## Computed values of ionisation energy, minimum direct gap and electron affinity for films with (11-20) faces

Listed here are 13 films with (11-20) faces together with their ionisation energy, minimum direct gap and electron affinity, each value having been calculated at the HSE06@PBE level in GPAW 26.7.0. The underlying structures are those obtained from an earlier relaxation with r2SCAN.

| crystal | crystal structure | film | ionisation energy (eV) | minimum direct gap (eV) | electron affinity (eV) |
|---|---|---|---|---|---|
| CsAsF6(11-20) | R-3 | 3.7 Å | 10.834 | 8.37 | 2.489 |
| MgCdS2(11-20) | P3m1 | 6.1 Å | 6.867 | 3.52 | 3.343 |
| MgZnO2(11-20) | P-6m2 | 3.5 Å | 6.157 | 4.29 | 3.031 |
| AlGaAsP(11-20) | P3m1 | 3.9 Å | 6.133 | 2.80 | 3.433 |
| Zn2TeS(11-20) | R3m | 8.1 Å | 6.019 | 2.70 | 3.320 |
| HgPbS2(11-20) | R3m | 4.1 Å | 5.745 | 2.93 | 3.017 |
| MgPbTeSe(11-20) | R3m | 4.3 Å | 5.634 | 2.87 | 3.066 |
| GaAlAs2(11-20) | P3m1 | 16.0 Å | 5.467 | 1.91 | 3.693 |
| Pb2SeS(11-20) | R-3m | 8.6 Å | 5.030 | 1.86 | 3.232 |
| GeSn2Te2Se(11-20) | P3m1 | 8.5 Å | 4.979 | 1.28 | 3.854 |
| SnPbTeSe(11-20) | R3m | 8.8 Å | 4.821 | 1.42 | 3.524 |
| HfSiC2(11-20) | P3m1 | 6.7 Å | 4.133 | 1.95 | 2.204 |
| Cs2PtC2(11-20) | P-3m1 | 5.8 Å | 1.839 | 1.94 | 0.609 |

Among the crystals in the table, CsAsF6(11-20) has the largest minimum direct gap, at 8.37 eV, while GeSn2Te2Se(11-20) has the smallest, at 1.28 eV. As a rule, those crystals whose ionisation energy is higher also have a minimum direct gap that is larger. An exception is Pb2SeS(11-20) compared with HfSiC2(11-20). Its ionisation energy is higher: 5.030 eV versus 4.133 eV. Its minimum direct gap is smaller: 1.86 eV versus 1.95 eV. The 3 crystals that contain arsenic have a mean minimum direct gap of 4.36 eV, compared with 2.48 eV for the others.